# Calculated transverse speed of sound, Young's modulus, formation energy and mean nearest-neighbour distance for crystals that contain tin

Below are 12 crystals that contain tin with their transverse speed of sound, Young's modulus, formation energy and mean nearest-neighbour distance, all computed at the MACE-MPA-0 level using MACE 0.3.16.

```
crystal        structure  transverse speed of sound (km/s)  Young's modulus (GPa)  formation energy (eV/atom)  mean nearest-neighbour distance (Å)
TiSiSn2O8            P-1                              4.43                 280.07                      -2.335                                1.886
Ba2RuSnO6           C2/m                              2.89                 145.20                      -1.964                                2.205
CdGe2SnO7             C2                              2.76                 112.89                      -1.719                                1.835
BaSnSeO2          P4/mmm                              2.68                 107.26                      -1.547                                2.467
Li2CoSnS4          I-42m                              2.29                  43.20                      -0.700                                2.342
Zn2Cu4GeSnSe8         C2                              2.04                  59.41                      -0.383                                2.448
MgSnN2              P3m1                              3.30                 138.90                      -0.302                                2.065
CuPdSn2            P-3m1                              1.62                  60.93                      -0.270                                2.695
Mg8Si2GeSn        I4/mmm                              3.31                  74.47                      -0.167                                2.787
Ni6Cu2AuSn3         Immm                              1.77                  90.50                      -0.128                                2.571
Ni2AuSn           P4/mmm                              1.89                 117.32                      -0.092                                2.711
Ge5Sn4Pb             R3m                              1.59                  39.67                       0.100                                2.632
```

As the transverse speed of sound rises, the Young's modulus mostly rises too, though not in every case. Compare Mg8Si2GeSn and Ni2AuSn: Mg8Si2GeSn has the higher transverse speed of sound, 3.31 km/s against 1.89 km/s, yet its Young's modulus of 74.47 GPa is lower than the 117.32 GPa found for Ni2AuSn. In this set, the transverse speed of sound is highest for TiSiSn2O8 (4.43 km/s) and lowest for Ge5Sn4Pb (1.59 km/s). Taken as a group, the 3 crystals that contain copper have a mean transverse speed of sound of 1.81 km/s, while the others have one of 2.79 km/s.